The table contains 9 crystals of four elements. For each crystal it shows the density of states near the Fermi level and refractive index at 193 nm, calculated with r2SCAN in VASP 6.6.1.

| crystal | DOS within 0.2 eV of the Fermi level (states/eV per atom) | refractive index at 193 nm |
|---|---|---|
| Co2CuPtO4 (P2/m) | 0.269 | 1.63 |
| Co2CuPdO4 (P2/m) | 0.254 | 1.74 |
| Cd2Cu2AsP (P-6m2) | 0.266 | 1.10 |
| Zr2HfTiN2 (Amm2) | 0.453 | 2.02 |
| Fe4Co2SiGe (P-4m2) | 0.604 | 2.17 |
| Co2NiCuO4 (P2/m) | 0.308 | 1.82 |
| TiTaSn2O6 (Fm-3m) | 0.349 | 1.82 |
| GaBSbAs (Pmm2) | 0.028 | 1.26 |
| Zr2TiTaN2 (Amm2) | 0.418 | 1.91 |

Fe4Co2SiGe has the highest refractive index at 193 nm, 2.17. Cd2Cu2AsP has the lowest, 1.10. In general, the refractive index at 193 nm is higher where the density of states near the Fermi level is higher, although there are exceptions.

Co2CuPtO4 and Co2CuPdO4 do not follow this tendency. Co2CuPtO4 has the higher density of states near the Fermi level (0.269 states/eV per atom against 0.254 states/eV per atom), but its refractive index at 193 nm is lower (1.63 against 1.74). If we take the 3 crystals that contain titanium, their average refractive index at 193 nm is 1.92. The remaining crystals average 1.62.